Below are 8 crystals that contain sodium. Their mean nearest-neighbour distance, band gap and density were calculated using PBE+D4 as implemented in the unnamed plane-wave code.

| crystal | structure | mean nearest-neighbour distance (Å) | band gap (eV) | density (g/cm³) |
|---|---|---|---|---|
| Na2Te | P6_3/mmc | 3.16 | 1.02 | 3.521 |
| Na2Se | P6_3/mmc | 2.95 | 1.14 | 3.053 |
| Na2S | P6_3/mmc | 2.83 | 1.76 | 2.142 |
| Na2O | P6_3/mmc | 2.40 | 1.62 | 2.558 |
| CsNaH2O2 | Pm | 1.52 | 2.53 | 2.766 |
| RbNaH2O2 | Pm | 1.50 | 2.57 | 2.372 |
| CsRbNa2H4O4 | Cm | 1.49 | 2.44 | 2.601 |
| NaCuH2O2 | C2 | 1.35 | 1.93 | 2.939 |

Of these crystals, Na2Te has the largest mean nearest-neighbour distance, at 3.16 Å, whilst NaCuH2O2 has the smallest mean nearest-neighbour distance, at 1.35 Å. On the whole, the band gap is smaller where the mean nearest-neighbour distance is larger. Compare CsNaH2O2 and NaCuH2O2: 1.52 Å against 1.35 Å for the mean nearest-neighbour distance, but 2.53 eV against 1.93 eV for the band gap, so the band gap of CsNaH2O2 is larger despite its larger mean nearest-neighbour distance.